## Band gap, formation energy, volume per atom and density of crystals that contain barium

The table lists band gap, formation energy, volume per atom and density for 8 crystals that contain barium. All values were calculated with PBEsol in VASP.

```
crystal            structure  band gap (eV)  formation energy (eV/atom)  volume per atom (Å³)  density (g/cm³)
BaCaBr2F2                R3m           4.66                     -2.9732                  25.8            4.020
BaZr2PbO6                 Pm           3.32                     -2.9793                  14.6            7.070
Ba2SrRuSe6               R-3           0.00                     -1.0528                  27.9            5.586
Ba2HfTe4              I4/mmm           0.00                     -1.2728                  37.0            6.185
CsBaI3                  Pnma           3.60                     -1.8886                  48.3            4.477
BaHfSb2O8              P-3m1           2.37                     -2.1176                  17.7            5.378
BaGaBO3F2             P6_3/m           5.21                     -2.8719                  12.2            5.160
BaBiO3      cubic perovskite           0.00                     -1.8893                  16.6            7.878
```

The highest density belongs to BaBiO3 (7.878 g/cm³), and the lowest density to BaCaBr2F2 (4.020 g/cm³). Crystals with a higher density tend to have a smaller band gap. BaZr2PbO6 breaks the tendency. With 7.070 g/cm³, its density is higher than the 5.586 g/cm³ of Ba2SrRuSe6. Its band gap of 3.32 eV is larger than the 0.00 eV of Ba2SrRuSe6. The 4 crystals that contain oxygen have a mean density of 6.372 g/cm³. The others average 5.067 g/cm³.